## Minimum direct gap and electron affinity of films with (010) faces

This table holds calculated minimum direct gap and electron affinity for 9 films with (010) faces. The method was PBE, and the program was CP2K 2026.2. Before these calculations, all structures had been relaxed with PBEsol.

| crystal | crystal structure | film | minimum direct gap (eV) | electron affinity (eV) |
|---|---|---|---|---|
| Al5InN6(010) | C2/m | 8.9 Å | 0.294 | 4.263 |
| SiGe(010) | Ama2 | 16.6 Å, H-capped | 0.839 | 3.815 |
| YSc3InN5(010) | Imm2 | 6.9 Å | 0.841 | 2.968 |
| Al3As2P(010) | Cc | 17.9 Å | 1.376 | 4.576 |
| MgZn2Te2Se(010) | Imm2 | 4.3 Å | 1.827 | 3.594 |
| GaAl3N4(010) | Cm | 6.3 Å | 2.623 | 3.218 |
| Ca2SnO4(010) | Pbam | 4.8 Å | 2.716 | 2.238 |
| SiGeO4(010) | Pc | 21.2 Å | 2.889 | 5.163 |
| HfTiO4(010) | P2_1/m | 7.7 Å | 3.901 | 3.527 |

Across these crystals, electron affinity and minimum direct gap appear unrelated. The largest electron affinity is that of SiGeO4(010), at 5.163 eV, and the smallest is that of Ca2SnO4(010), at 2.238 eV.